The table below lists the calculated formation energy and maximum atomic spin moment of 11 crystals of space group C2/m that contain silicon, obtained with PBE+U in VASP 6.6.1. Mean atomic masses need no calculation of this kind, since they follow from the formula.

```
crystal        formation energy (eV/atom)  max. spin moment of an atom (μB)  mean atomic mass (u)
Ga2Fe2SiO8                          -2.21                              4.32                 31.32
LiEu2Si3                            -0.47                              6.73                 65.85
Ni2Si2O7                            -2.09                              1.59                 25.96
MgFe3Si2O8                          -2.47                              3.73                 26.86
Eu2AlSi6                            -0.27                              6.69                 55.49
GdAgSi2                             -0.33                              6.93                 80.32
Gd2Ni5Si4                           -0.73                              6.92                 65.48
Sr9Gd2Mg2Si10                       -0.41                              7.06                 62.28
Gd2CoSi2                            -0.71                              7.05                 85.92
Gd2Si2O7                            -3.63                              6.84                 43.88
Lu2CoSi4O12                         -3.32                              2.76                 37.54
```

The maximum atomic spin moment ranges from 1.59 μB for Ni2Si2O7 up to 7.06 μB for Sr9Gd2Mg2Si10. Maximum atomic spin moment and mean atomic mass tend to move together here, a larger maximum atomic spin moment mostly coming with a higher mean atomic mass. Sr9Gd2Mg2Si10 runs against this trend. Its maximum atomic spin moment is larger than that of LiEu2Si3 (7.06 μB against 6.73 μB), yet its mean atomic mass is lower (62.28 u against 65.85 u). For GdAgSi2 the maximum atomic spin moment is 6.93 μB, for Gd2Si2O7 it is 6.84 μB, nearly equal. Their mean atomic mass, however, is 80.32 u and 43.88 u respectively. Averaged over the 5 crystals that contain oxygen, the maximum atomic spin moment comes to 3.85 μB, compared with 6.90 μB for the rest. Whether every one of these crystals can actually be made is not shown by such calculations. Some exist only on paper.